Calculated work function and surface energy for films with (010) faces

The table below lists the work function and surface energy of 7 films with (010) faces, all calculated with r2SCAN in VASP 6.6.1.

```
crystal        crystal structure    film  work function (eV)  surface energy (J/m²)
HfVO4(010)                  Cmmm   9.9 Å               5.130                  0.992
InMoO4(010)                 Cmmm  10.2 Å               4.801                  0.825
MoAs2(010)                  C2/m   4.9 Å               4.791                  1.493
Cu5Pt(010)                  Cmmm  10.8 Å               4.490                  1.785
WMo2C3(010)                   Cm   8.7 Å               4.404                  3.678
CoNiSiGe(010)             Pmc2_1  11.6 Å               4.311                  2.153
TiSiGe(010)                 Fdd2   4.3 Å               4.206                  1.598
```

The largest work function belongs to HfVO4(010) (5.130 eV), while TiSiGe(010) has the smallest (4.206 eV). As a rule of thumb, the surface energy runs against the work function here. A crystal whose work function is larger mostly has a surface energy that is lower. The tendency does not hold everywhere. Compared with TiSiGe(010), WMo2C3(010) has a larger work function (4.404 eV against 4.206 eV) but a higher surface energy (3.678 J/m² against 1.598 J/m²).